# Calculated volume per atom and density of crystals that contain tellurium

For 8 crystals that contain tellurium, the volume per atom and density were calculated with PBE using GPAW 26.7.0, and the results are collected in the following table. The column for mean atomic mass comes from the chemical formula alone and not from the calculations.

```
crystal     structure  mean atomic mass (u)  volume per atom (Å³)  density (g/cm³)
K2MnTe2          Ibam                 77.67                37.228              3.5
CdHg2Te2Se       P3m1                141.29                34.480              6.8
TiSnTe4          Imma                112.83                31.934              5.9
PbTe        CsCl type                167.40                31.632              8.8
MgTe        rock salt                 75.95                26.579              4.7
AgTeSe2        I4/mmm                 98.35                23.851              6.8
Pt3Pb2TeS         R3m                165.61                23.689             11.6
Zr2TeN         P4/mmm                 81.01                19.393              6.9
```

The density and the mean atomic mass tend to rise together: most crystals with a higher density also have a higher mean atomic mass. A case that does not fit is that of Zr2TeN and TiSnTe4. The density is 6.9 g/cm³ for Zr2TeN and 5.9 g/cm³ for TiSnTe4, and the mean atomic mass is 81.01 u and 112.83 u, so the crystal with the higher density here has the lower mean atomic mass. Despite its heavier atoms, TiSnTe4 has the lower density. Each atom of TiSnTe4 takes up 31.934 Å³, while each atom of Zr2TeN takes up 19.393 Å³, and this difference accounts for the result. The crystals CdHg2Te2Se and Zr2TeN have nearly the same density (6.8 g/cm³ and 6.9 g/cm³), but clearly different values of mean atomic mass (141.29 u and 81.01 u).